The table that follows gives calculated values of Fermi velocity and volume per atom for 8 crystals of space group P-3m1. All calculations were run in VASP with r2SCAN+rVV10.

```
crystal  mean Fermi velocity (×10⁵ m/s)  volume per atom (Å³)
B2PN                               10.3                 7.733
TaNbN2                              4.4                10.779
AlNi                                3.9                12.500
TiAl                                4.1                16.552
PtAs2                              10.7                18.310
PtSn2                              10.2                22.850
PtSb2                               9.7                23.551
GaAuTe2                             7.5                24.549
```

The Fermi velocity gives little indication of the volume per atom here. Between B2PN and PtSn2, the Fermi velocity hardly differs (10.3 ×10⁵ m/s compared with 10.2 ×10⁵ m/s), while the volume per atom differs markedly (7.733 Å³ compared with 22.850 Å³). A mean Fermi velocity of 10.2 ×10⁵ m/s holds for the 3 crystals that contain platinum, and one of 6.0 ×10⁵ m/s for all other entries.